## Films with (001) faces: minimum direct gap and mean nearest-neighbour distance

In this example we look at 10 films with (001) faces. For each of them the table gives the minimum direct gap and mean nearest-neighbour distance, all calculated with PBEsol using the unnamed plane-wave code.

| crystal | crystal structure | film | minimum direct gap (eV) | mean nearest-neighbour distance (Å) |
|---|---|---|---|---|
| LiBr(001) | rock salt | 13.5 Å | 4.948 | 2.6465 |
| ZrHfO4(001) | P-42_1m | 6.4 Å | 4.060 | 1.9492 |
| BaMoO4(001) | I4_1/a | 6.3 Å | 3.975 | 1.9192 |
| TaAlO4(001) | C2/m | 18.4 Å | 3.946 | 1.8651 |
| SrHfO3(001) | Pnma | 8.6 Å | 3.610 | 2.1011 |
| LiNbO3(001) | C2/c | 4.9 Å | 3.056 | 1.8508 |
| YGaO3(001) | C2/m | 12.0 Å | 1.849 | 1.9124 |
| MgTaNbO6(001) | P-42_1m | 9.2 Å | 1.832 | 1.8766 |
| Th2CeO6(001) | Immm | 17.5 Å | 1.770 | 2.3244 |
| LaBiO4(001) | C2/c | 8.3 Å | 0.776 | 2.1318 |

Of all the crystals listed, LiBr(001) has the largest mean nearest-neighbour distance (2.6465 Å) and LiNbO3(001) the smallest (1.8508 Å). Sorting the table by minimum direct gap leaves the values of mean nearest-neighbour distance in no recognisable order, so the two appear unrelated in this set.